### Crystals of space group Pa-3: Young's modulus, band gap and Debye temperature

The Young's modulus, band gap and Debye temperature below are computed values. We got them with r2SCAN+D3(BJ) in VASP 6.6.1, for 9 crystals of space group Pa-3.

| crystal | Young's modulus (GPa) | band gap (eV) | elastic Debye temperature (K) |
|---|---|---|---|
| RuS2 | 328.55 | 0.90 | 627.09 |
| TiS2 | 121.38 | 0.00 | 463.14 |
| RuSe2 | 260.35 | 0.48 | 457.60 |
| AlAs | 125.61 | 0.82 | 425.27 |
| PtS2 | 145.74 | 0.00 | 328.49 |
| TiSe2 | 104.59 | 0.00 | 325.68 |
| AlSb | 92.38 | 0.33 | 314.17 |
| TiTe2 | 87.89 | 0.00 | 262.18 |
| HfTe2 | 83.48 | 0.00 | 213.00 |

Now compare the Debye temperature with the Young's modulus. A higher Debye temperature mostly comes with a higher Young's modulus. The trend isn't perfect. Compare TiS2 with PtS2. Debye temperature: 463.14 K and 328.49 K. Young's modulus: 121.38 GPa and 145.74 GPa. So TiS2 has the higher Debye temperature, but its Young's modulus is lower.

Look at TiS2 121.38 GPa, TiSe2 104.59 GPa, TiTe2 87.89 GPa. One element walking down its group. The Young's modulus keeps going down. Here's a pair worth a look. Debye temperature: 463.14 K for TiS2, 457.60 K for RuSe2. Close. Young's modulus: 121.38 GPa and 260.35 GPa. Not close. Which crystal has the highest Young's modulus? That's RuS2, at 328.55 GPa. The lowest belongs to HfTe2, at 83.48 GPa.